**Table of gap between filled and empty levels and maximum atomic spin moment for point defects in crystals that contain lithium**

Below are the gap between filled and empty levels and maximum atomic spin moment of 14 point defects in crystals that contain lithium. All values were calculated with PBE using GPAW 26.7.0. For the geometry, we relied on structures relaxed earlier with PBEsol.

| crystal | crystal structure | defect | gap between filled and empty levels (eV) | max. spin moment of an atom (μB) |
|---|---|---|---|---|
| LiCuBr2 | Pmn2_1 | 12.5% Cd | 0.0 | 0.192 |
| LiO | P-62m | N-doped, cell of 36 atoms | 0.0 | 0.220 |
| LiCl | Immm | Cl vacancy, +1.5% biaxial strain in the (110) plane, cell of 53 atoms | 0.8 | 0.014 |
| LiBr | rock salt | Te-doped, cell of 32 atoms | 0.0 | 0.299 |
| LiAsF6 | R-3 | F interstitial, cell of 33 atoms | 1.5 | 0.557 |
| Li4AgF5 | C2/m | Li vacancy (6-fold site), cell of 29 atoms | 0.0 | 0.200 |
| LiNbF6 | R-3 | Mo-doped, cell of 32 atoms | 0.2 | 0.812 |
| Li2TaNbO6 | R3 | Li vacancy (site 2 of 2), cell of 39 atoms | 0.0 | 0.079 |
| Li5AgCl6 | P-3m1 | Se-doped, cell of 48 atoms | 0.0 | 0.298 |
| LiZn3SbO6 | R-3c | Pt-doped, cell of 44 atoms | 0.0 | 0.707 |
| Li7TaO6 | R3 | 16.7% N | 0.6 | 0.261 |
| Li2ZnGeO4 | Pc | 12.5% N | 0.6 | 0.277 |
| LiF | rock salt | Cd-doped, cell of 32 atoms | 0.0 | 0.240 |
| LiAlS2 | R3m | Sn-doped, cell of 28 atoms | 0.1 | 0.172 |

Mo-doped LiNbF6 comes out on top for maximum atomic spin moment with 0.812 μB, while the Cl vacancy in LiCl sits at the bottom with 0.014 μB. The gap between filled and empty levels and the maximum atomic spin moment don't seem to be connected in any clear way here. The 4 crystals that contain fluorine have a mean maximum atomic spin moment of 0.452 μB, compared with 0.252 μB for the rest.